# Crystals of three elements: effective hole mass and effective electron mass

For 19 crystals of three elements, the table gives the effective hole mass and effective electron mass. The calculations used optB88-vdW as implemented in CP2K 2026.2. The structures used here had been relaxed with PBE. The mean atomic mass needs no calculation. It follows from the formula.

| crystal | mean atomic mass (u) | hole mass (mₑ) | electron mass (mₑ) |
|---|---|---|---|
| HfSi4C5 (P3m1) | 35.1 | 0.73 | 0.817 |
| Zr3Sn3N8 (Imm2) | 53.0 | 0.72 | 0.224 |
| Si4GeC5 (P3m1) | 24.5 | 0.56 | 0.385 |
| Al3InAs4 (R3m) | 61.9 | 0.18 | 0.069 |
| Si4SnC5 (R3m) | 29.1 | 0.61 | 0.306 |
| BaClF (P4/nmm) | 63.9 | 1.70 | 0.568 |
| CsAu2I3 (Cmcm) | 151.3 | 1.35 | 0.292 |
| Al5AgS8 (F-43m) | 35.7 | 1.07 | 0.213 |
| Al4PN3 (Pm) | 22.6 | 0.42 | 0.253 |
| Si4GeC5 (R3m) | 24.5 | 0.53 | 0.308 |
| Sc5InN6 (C2/m) | 35.3 | 0.47 | 0.360 |
| Sc5Al3N8 (P2/m) | 26.1 | 0.33 | 0.260 |
| MgCdTe2 (P3m1) | 98.0 | 0.27 | 0.093 |
| MgZn5O6 (P31m) | 37.3 | 0.57 | 0.185 |
| Cd4PbSe5 (Imm2) | 105.2 | 2.09 | 0.720 |
| Mg2Pb3Se5 (I4/mmm) | 106.5 | 0.21 | 0.202 |
| InBN2 (R3m) | 38.4 | 0.32 | 0.159 |
| LiCuH2 (R-3m) | 18.1 | 0.19 | 0.168 |
| ZnCdTe2 (P3m1) | 108.2 | 0.20 | 0.057 |

Where the effective hole mass is larger, the effective electron mass is usually larger too. Al5AgS8 and Sc5InN6 go against this tendency. The effective hole mass of Al5AgS8 is larger (1.07 mₑ against 0.47 mₑ), yet its effective electron mass is smaller (0.213 mₑ against 0.360 mₑ). HfSi4C5 and Zr3Sn3N8 are close in effective hole mass (0.73 mₑ, 0.72 mₑ) but not in effective electron mass (0.817 mₑ, 0.224 mₑ). The effective hole mass is largest for Cd4PbSe5 and smallest for Al3InAs4.